The table below gives the density, mean nearest-neighbour distance and formation energy of 8 crystals of space group Imm2 that contain antimony. I calculated all values with PBEsol in VASP.

```json
[
  {"crystal": "B3SbP2", "density (g/cm³)": 4.47, "mean nearest-neighbour distance (Å)": 1.994, "formation energy (eV/atom)": -0.097},
  {"crystal": "Ga2InSbP2", "density (g/cm³)": 4.99, "mean nearest-neighbour distance (Å)": 2.437, "formation energy (eV/atom)": -0.200},
  {"crystal": "Ga5Sb3P2", "density (g/cm³)": 5.19, "mean nearest-neighbour distance (Å)": 2.448, "formation energy (eV/atom)": -0.186},
  {"crystal": "Y2Ga3Sb5", "density (g/cm³)": 5.61, "mean nearest-neighbour distance (Å)": 2.708, "formation energy (eV/atom)": -0.233},
  {"crystal": "AlGaTlSb3", "density (g/cm³)": 5.88, "mean nearest-neighbour distance (Å)": 2.702, "formation energy (eV/atom)": -0.002},
  {"crystal": "GaIn2BiSb2", "density (g/cm³)": 6.18, "mean nearest-neighbour distance (Å)": 2.767, "formation energy (eV/atom)": -0.016},
  {"crystal": "In2AuSb3", "density (g/cm³)": 6.75, "mean nearest-neighbour distance (Å)": 2.707, "formation energy (eV/atom)": 0.047},
  {"crystal": "Na2LiLu3Rh3Sb3", "density (g/cm³)": 9.57, "mean nearest-neighbour distance (Å)": 2.830, "formation energy (eV/atom)": -0.639}
]
```

The mean nearest-neighbour distance is largest for Na2LiLu3Rh3Sb3 and smallest for B3SbP2, with values of 2.830 Å and 1.994 Å. Crystals with a larger mean nearest-neighbour distance mostly have a higher density as well. Y2Ga3Sb5 does not fit this tendency: its mean nearest-neighbour distance is larger than that of AlGaTlSb3 (2.708 Å against 2.702 Å), yet its density is lower (5.61 g/cm³ against 5.88 g/cm³).